The lattice parameter c, density, density of states near the Fermi level and mean nearest-neighbour distance of crystals of space group R-3m that contain ruthenium

The entries of the following table give the lattice parameter c, density, density of states near the Fermi level and mean nearest-neighbour distance of 6 crystals of space group R-3m that contain ruthenium, as computed with PW91 in SIESTA 5.4.2.

| crystal | c (Å) | density (g/cm³) | DOS within 0.2 eV of the Fermi level (states/eV per atom) | mean nearest-neighbour distance (Å) |
|---|---|---|---|---|
| RuSi | 11.42 | 7.950 | 0.6 | 2.5201 |
| TiRu | 12.01 | 8.158 | 0.8 | 2.6312 |
| TaRu | 12.76 | 14.314 | 1.2 | 2.7352 |
| Ta3Nb2Ru3 | 12.83 | 12.671 | 1.0 | 2.7594 |
| IrRu | 13.31 | 17.205 | 0.9 | 2.7140 |
| NbRu | 13.38 | 10.003 | 1.3 | 2.7844 |

Of the crystals listed, NbRu has the largest lattice parameter c (13.38 Å), while the smallest lattice parameter c belongs to RuSi (11.42 Å). In these crystals, a larger lattice parameter c generally goes along with a larger mean nearest-neighbour distance. The trend does not hold for every pair. For IrRu the lattice parameter c is 13.31 Å, larger than the 12.76 Å of TaRu, but the mean nearest-neighbour distance of IrRu is 2.7140 Å, which is smaller than the 2.7352 Å found for TaRu.